### Results for crystals of space group C222_1 that contain phosphorus: lattice parameter a, shear modulus and bulk modulus

The table lists the lattice parameter a, shear modulus and bulk modulus of 6 crystals of space group C222_1 that contain phosphorus, calculated with PBEsol in the unnamed code.

| crystal | a (Å) | shear modulus (GPa) | bulk modulus (GPa) |
|---|---|---|---|
| GaPO4 | 7.00 | 23.67 | 17.1 |
| AlGaInP3 | 5.58 | 41.95 | 78.9 |
| Ga2CuPSeS | 5.41 | 38.72 | 80.6 |
| AlGa2AsP2 | 5.52 | 47.39 | 80.2 |
| AlPO4 | 7.17 | 28.48 | 11.4 |
| AlGaInSb2P | 6.04 | 30.45 | 57.0 |

AlPO4 marks the upper end of the lattice parameter a range with 7.17 Å, and Ga2CuPSeS the lower end with 5.41 Å. There is no exception: the order by lattice parameter a is the order by bulk modulus reversed.